The table gives calculated lattice parameter b, band gap, formation energy and lattice parameter a for 6 crystals of space group P2/m that contain nitrogen. The calculations were done in VASP at the LDA level.

| crystal | b (Å) | band gap (eV) | formation energy (eV/atom) | a (Å) |
|---|---|---|---|---|
| YScIn2N4 | 3.309 | 1.8 | −1.0884 | 5.5523 |
| YScGa2N4 | 3.170 | 1.3 | −1.1945 | 5.2919 |
| YScAl2N4 | 3.095 | 0.5 | −1.7371 | 5.2856 |
| HfTi2CrN4 | 3.017 | 0.0 | −1.7809 | 5.1094 |
| TaNbN2 | 3.083 | 0.0 | −1.3686 | 5.3492 |
| YScB2N4 | 2.648 | 0.0 | −0.6473 | 5.5727 |

Most of the time, the crystals whose formation energy is higher are also the ones whose lattice parameter a is larger. YScGa2N4 and TaNbN2 depart from this pattern. The formation energy is higher for YScGa2N4 (−1.1945 eV/atom) than for TaNbN2 (−1.3686 eV/atom), yet the lattice parameter a of YScGa2N4, at 5.2919 Å, is smaller than the 5.3492 Å found for TaNbN2. The lattice parameter a ranges from 5.1094 Å for HfTi2CrN4 up to 5.5727 Å for YScB2N4. In YScB2N4 5.5727 Å, YScAl2N4 5.2856 Å, YScGa2N4 5.2919 Å, YScIn2N4 5.5523 Å, only one element is replaced, each time by the one below it in the same group, yet the lattice parameter a shows no steady trend.